For 17 crystals that contain oxygen, the table gives the mean nearest-neighbour distance, density and band gap as calculated with PBEsol in VASP. No calculation is needed for the mean atomic mass, which follows from the formula.

```
crystal,mean atomic mass (u),mean nearest-neighbour distance (Å),density (g/cm³),band gap (eV)
CeHf3O8 (Pm-3m),67.0,2.20,9.97,2.14
Sr2ZrGeO6 (Fm-3m),43.5,2.09,5.83,4.27
AgCNO (R3m),37.5,1.49,4.27,1.70
AlGaAg2O4 (C2/m),47.1,2.06,7.20,0.24
Zn2CuO3 (I-4m2),40.4,1.96,5.76,0.00
HfNbO4 (P2_12_12),55.9,2.00,7.80,0.00
Ca2PbO4 (I4/mmm),50.2,2.11,5.53,1.45
Ir2WMoO8 (P-1),66.0,1.96,9.94,0.00
KAlMo2O8 (P-3m1),32.2,1.86,3.40,3.94
LiTiO2 (P4/mmm),21.7,1.97,4.25,0.00
Zr3N2O3 (Cmcm),43.7,2.10,5.13,2.80
Cs2O (antifluorite),93.9,3.07,5.27,1.80
Ba4Zr2HfTiO12 (I4/mmm),57.5,2.20,6.82,2.44
La2Si3N4O3 (P-42_1m),38.8,1.82,5.03,2.84
TaSnPb2O6 (P4/mmm),81.0,2.18,9.87,0.00
Al3WMo2O12 (C2/m),36.0,1.88,5.99,0.00
Rb2Zr2O5 (P4/mmm),48.2,2.23,4.86,1.92
```

The mean nearest-neighbour distance and the mean atomic mass tend to increase together across the table. An exception is Zr3N2O3: its mean nearest-neighbour distance is larger than that of Ir2WMoO8 (2.10 Å against 1.96 Å), yet its mean atomic mass is lower (43.7 u against 66.0 u). Although the mean nearest-neighbour distance of Ir2WMoO8 (1.96 Å) is close to that of LiTiO2 (1.97 Å), their mean atomic mass differs clearly: 66.0 u against 21.7 u.